Listed here are 11 crystals that contain bromine with their volume per atom and minimum direct gap. I obtained every value from optB88-vdW calculations run in SIESTA.

| crystal | volume per atom (Å³) | minimum direct gap (eV) |
|---|---|---|
| Y3C2Br (P-3m1) | 19.6 | 0.27 |
| InCuBr4 (C2/m) | 27.8 | 0.36 |
| TaSbBr8 (P2/m) | 31.3 | 0.49 |
| LaSBr (P4/nmm) | 26.5 | 1.09 |
| In4BrCl3 (P4/mmm) | 28.4 | 1.21 |
| YTaIBr7 (P1) | 33.1 | 1.21 |
| InBr (CsCl type) | 31.8 | 1.22 |
| SbBr3 (C2/m) | 34.1 | 2.13 |
| Cs2AgBiBr6 (Fm-3m) | 37.1 | 2.28 |
| RbPbI2Br (Pmmm) | 44.2 | 2.33 |
| SrSnBr4 (P4/nmm) | 30.5 | 2.56 |

- The minimum direct gap ranges from 0.27 eV for Y3C2Br to 2.56 eV for SrSnBr4.
- As a rule, a larger minimum direct gap goes with a larger volume per atom in this table, with some exceptions.
- The tendency does not hold for SrSnBr4 and YTaIBr7. Although SrSnBr4 has the larger minimum direct gap, 2.56 eV compared with 1.21 eV, its volume per atom of 30.5 Å³ is smaller than the 33.1 Å³ of YTaIBr7.